## Sheets that contain selenium: ionisation energy and minimum direct gap

The table below lists ionisation energy and minimum direct gap for 11 sheets that contain selenium, calculated with LDA in CP2K 2026.2. Crystal structures were relaxed beforehand with r2SCAN+D3(BJ).

| crystal | form | ionisation energy (eV) | minimum direct gap (eV) |
|---|---|---|---|
| ZrSn3Se8 | 2 layers | 6.186 | 0.197 |
| Bi2Sb2Te5Se | 3 layers | 5.169 | 0.343 |
| Sb6Te7Se2 | 2 layers | 5.164 | 0.456 |
| ZrSeS | single layer | 6.092 | 0.621 |
| InSe | 3 layers | 5.618 | 0.714 |
| GaSe | 3 layers | 5.380 | 1.208 |
| ScSiSe3 | 2 layers | 6.341 | 1.290 |
| AgBiP2Se6 | 2 layers | 5.514 | 1.315 |
| Mo5Te2Se8 | single layer | 5.326 | 1.402 |
| MoSeS | 3 layers | 5.215 | 1.486 |
| AlIn3Se4 | single layer | 5.475 | 1.909 |

The largest minimum direct gap in the table belongs to AlIn3Se4 at 1.909 eV, the smallest to ZrSn3Se8 at 0.197 eV. In this table, ionisation energy and minimum direct gap show no clear relation. With almost equal ionisation energy (5.169 eV, 5.215 eV), Bi2Sb2Te5Se and MoSeS still differ in minimum direct gap, at 0.343 eV and 1.486 eV.